### Maximum atomic spin moment, degree of spin polarisation near the Fermi level and Fermi velocity for a set of crystals with the Heusler structure

For 10 crystals with the Heusler structure we tabulate the maximum atomic spin moment, degree of spin polarisation near the Fermi level and Fermi velocity. These are computed results, obtained with r2SCAN+rVV10 using the unnamed plane-wave code.

```
crystal  max. spin moment of an atom (μB)  degree of spin polarisation (%)  mean Fermi velocity (×10⁵ m/s)
MnAg2Sn                             4.238                               24                           9.010
MnNi2Sn                             3.823                               25                           5.683
LuMnRh2                             4.034                               27                           4.321
AlFeCo2                             2.941                               37                           6.161
TmInFe2                             2.949                               79                           1.285
TmInAu2                             1.586                               81                           1.994
TmInAg2                             1.562                               84                           1.481
Li2TmIn                             1.542                               88                           0.861
AlFe2Mo                             0.631                               91                           1.915
AlCo2Mo                             1.350                               94                           3.083
```

The highest Fermi velocity in the table belongs to MnAg2Sn, at 9.010 ×10⁵ m/s, and the lowest to Li2TmIn, at 0.861 ×10⁵ m/s. The Fermi velocity and the degree of spin polarisation near the Fermi level tend to move in opposite directions: a higher Fermi velocity mostly goes with a lower degree of spin polarisation near the Fermi level. The trend does not hold for AlCo2Mo and TmInFe2. Although the Fermi velocity of AlCo2Mo is higher (3.083 ×10⁵ m/s against 1.285 ×10⁵ m/s), its degree of spin polarisation near the Fermi level of 94 % is higher than the 79 % of TmInFe2. The mean Fermi velocity is 6.338 ×10⁵ m/s among the 3 crystals that contain manganese and 2.397 ×10⁵ m/s among those that do not.